Antimony-doped crystals: substitution energy and distance to the site's neighbours

Listed here are substitution energy and distance to the site's neighbours for 15 antimony-doped crystals. They were obtained from calculations with UPET 0.3.1 at the PET-OMAD-S level.

```
crystal     crystal structure                      defect  substitution energy (eV)  mean distance to neighbours (Å)
Mo3Si5Ge                 Fmm2  Sb-doped, cell of 27 atoms                     2.122                            2.705
AlMoGe                 P3_212  Sb-doped, cell of 27 atoms                     0.602                            2.769
NiCuAgSn                F-43m  Sb-doped, cell of 32 atoms                     0.330                            2.652
TiSi3C4                  P3m1  Sb-doped, cell of 32 atoms                     2.809                            2.077
CuAg5Sn2                   Pm  Sb-doped, cell of 32 atoms                     0.286                            2.946
Si                    diamond  Sb-doped, cell of 32 atoms                     0.868                            2.567
Hf2NbN3                 P-3m1  Sb-doped, cell of 24 atoms                     5.613                            2.297
PdSi                     Pnma  Sb-doped, cell of 32 atoms                     0.984                            2.712
Pt2Si                    P31m  Sb-doped, cell of 27 atoms                     2.193                            2.643
TaPbS2               P6_3/mmc  Sb-doped, cell of 32 atoms                     0.255                            2.847
TiPdGe                  P-62m  Sb-doped, cell of 27 atoms                     0.672                            2.682
SiGe               I2_12_12_1  Sb-doped, cell of 32 atoms                     0.803                            2.591
Si4GeC5                   I-4  Sb-doped, cell of 40 atoms                     1.907                            2.083
Ge                   P6_3/mmc  Sb-doped, cell of 32 atoms                     0.626                            2.634
Si4GeSn2C5                 Cm  Sb-doped, cell of 36 atoms                     2.737                            2.129
```

Crystals with a larger distance to the site's neighbours tend to have a lower substitution energy, though not in every case. Sb-doped Mo3Si5Ge and Sb-doped SiGe do not follow this tendency. Sb-doped Mo3Si5Ge has the larger distance to the site's neighbours (2.705 Å against 2.591 Å), but its substitution energy (2.122 eV) is higher than that of Sb-doped SiGe (0.803 eV). A mean distance to the site's neighbours of 2.096 Å is found for the 3 crystals that contain carbon, and one of 2.670 Å for the rest.